The table lists the layer spacing, band gap, electron affinity and energy above the bulk of 6 sheets that contain tin, calculated with r2SCAN+D3(BJ) in GPAW.

```
crystal,form,layer spacing (Å),band gap (eV),electron affinity (eV),energy above the bulk (J/m²)
GeSn3Se8,2 layers,6.22,0.62,5.5,0.31
SnSe2,4 layers,6.24,1.01,5.3,0.31
ZrSn3Se8,2 layers,6.23,0.58,5.8,0.33
HfSnS4,2 layers,5.95,0.65,6.3,0.31
PtSnSe2S2,2 layers,5.78,1.32,4.8,0.35
SnPbI6,2 layers,6.73,1.06,5.3,0.19
```

Among the crystals listed, PtSnSe2S2 has the largest band gap (1.32 eV) and ZrSn3Se8 the smallest (0.58 eV). Crystals with a larger electron affinity tend to have a smaller band gap. The tendency does not hold for HfSnS4 and GeSn3Se8. Although HfSnS4 has a larger electron affinity (6.3 eV, against 5.5 eV for GeSn3Se8), its band gap of 0.65 eV is larger than the 0.62 eV of GeSn3Se8.